Crystals of space group C2/m: effective electron mass, minimum direct gap and volume per atom

For 6 crystals of space group C2/m, the table gives the effective electron mass, minimum direct gap and volume per atom as calculated with PW91 in SIESTA.

```
crystal     electron mass (mₑ)  minimum direct gap (eV)  volume per atom (Å³)
Li2Al3AgO6               0.448                    2.798                  9.58
ZnSiO3                   0.311                    2.819                  9.81
Li2Al3AuO6               0.707                    2.752                 10.64
ScAlSb2O6                0.221                    1.440                 12.81
Ba2GePbF12               1.349                    2.586                 15.57
Na5I2Cl3                 0.348                    3.609                 28.09
```

For these crystals, the effective electron mass does not follow the volume per atom in any clear way.